**Point defects in crystals that contain carbon, with calculated defect formation energy, maximum shift of a host atom and outward shift of the neighbours**

For 10 point defects in crystals that contain carbon, the defect formation energy, maximum shift of a host atom and outward shift of the neighbours were calculated with PET-OMat-S, using UPET. The results are given in the following table.

| crystal | crystal structure | defect | defect formation energy (eV) | max. shift of a host atom (Å) | mean outward shift of neighbours (Å) |
|---|---|---|---|---|---|
| MoSiC2 | P6_3mc | Si vacancy, cell of 31 atoms | 4.081 | 0.27 | 0.2 |
| NbVC2 | P-6m2 | Nb vacancy, cell of 35 atoms | 4.640 | 0.28 | 0.1 |
| TaW2C3 | P-6m2 | W vacancy, cell of 23 atoms | 6.640 | 0.13 | 0.1 |
| Zr4CN3 | P4/mmm | Zr vacancy (site 2 of 3), +2.4% biaxial strain in the (001) plane, cell of 31 atoms | 4.438 | 0.10 | 0.1 |
| Zr8C3N5 | Cm | N vacancy (site 5 of 5), cell of 31 atoms | 3.201 | 0.11 | 0.1 |
| ScTaInC | P-6m2 | C vacancy, cell of 31 atoms | 2.906 | 0.04 | 0.0 |
| ScInCS | P3m1 | C vacancy, cell of 35 atoms | -0.673 | 0.23 | 0.0 |
| TaNbCN | Amm2 | Nb vacancy (site 1 of 3), cell of 23 atoms | 1.232 | 0.16 | 0.0 |
| TaSi3C4 | P3m1 | C vacancy (site 1 of 4), cell of 31 atoms | 0.672 | 0.15 | -0.1 |
| Si2GeC | P3m1 | C vacancy, cell of 35 atoms | -1.714 | 1.56 | -0.3 |

A higher defect formation energy mostly goes together with a larger outward shift of the neighbours in this table. Against the tendency, the W vacancy in TaW2C3 shows a higher defect formation energy than the Si vacancy in MoSiC2 (6.640 eV against 4.081 eV) together with a smaller outward shift of the neighbours (0.1 Å against 0.2 Å). The defect formation energy ranges from -1.714 eV for the C vacancy in Si2GeC to 6.640 eV for the W vacancy in TaW2C3.

Each defect is neutral. Atoms added or removed are exchanged with the pure elements, and the energies refer to this.